### Crystals that contain selenium: density and minimum optical phonon frequency

What follows are calculated density and minimum optical phonon frequency for 10 crystals that contain selenium. I did the calculations in the unnamed plane-wave code at the HSE06 level.

```
crystal           density (g/cm³)  min. optical phonon at Γ (cm⁻¹)
NbSe (NiAs type)            8.208                              135
HgSe (P3_221)               7.877                               29
Nb4Se3S (P-6m2)             7.822                               91
CdSnPb2Se4 (R3m)            7.341                               30
VSe (WC type)               7.270                              318
As2SeO2 (I4/mmm)            6.208                             -254
Ga2Cu2Se3S (C2)             5.215                               66
AlGaCu2Se4 (I-4)            5.080                               63
Ga2TeSeS (Cc)               4.503                               47
Al2Se3 (I4_1md)             3.451                               52
```

- The spread in density is set by NbSe, at 8.208 g/cm³, and Al2Se3, at 3.451 g/cm³.
- In this table, minimum optical phonon frequency does not follow density in any consistent direction.
- The minimum optical phonon frequency of CdSnPb2Se4 is 30 cm⁻¹ and that of VSe is 318 cm⁻¹, even though their densities are nearly equal (7.341 g/cm³ and 7.270 g/cm³).
- Split by whether they contain gallium, the crystals give mean densities of 4.933 g/cm³ (those 3) and 6.882 g/cm³ (the rest).

If you see a negative frequency in the table, please read it as an imaginary one. I take that as a sign that the structure is not stable in this form.